## Summary of minimum direct gaps for crystals of three elements

For 8 crystals of three elements, the minimum direct gaps were calculated in VASP with G0W0@PBE, and the table collects the results. All structures had first been relaxed with PBEsol. The mean atomic mass was derived from the formula rather than computed.

| crystal | structure | mean atomic mass (u) | minimum direct gap (eV) |
|---|---|---|---|
| Al3InAs4 | Cm | 61.93 | 2.090 |
| Cs2PtCl4 | P4/mmm | 86.10 | 4.673 |
| HgPtF6 | R-3m | 63.71 | 3.782 |
| ZrPtSi | half-Heusler | 104.80 | 2.455 |
| Al3As2P | Cmc2_1 | 43.63 | 2.776 |
| InAlN2 | P-4m2 | 42.45 | 2.068 |
| Mg4HfN4 | P-43m | 36.86 | 3.768 |
| BeWO4 | F-43m | 42.81 | 7.156 |

At the top of the range in minimum direct gap stood BeWO4 with 7.156 eV, and at the bottom InAlN2 with 2.068 eV. Across the table, the mean atomic mass gave no clear indication of the minimum direct gap. With almost equal mean atomic mass (43.63 u for Al3As2P, 42.81 u for BeWO4), the two differed clearly in minimum direct gap, at 2.776 eV and 7.156 eV. Averaged over the 3 crystals that contain aluminium, the minimum direct gap was 2.311 eV, compared with 4.367 eV for the others.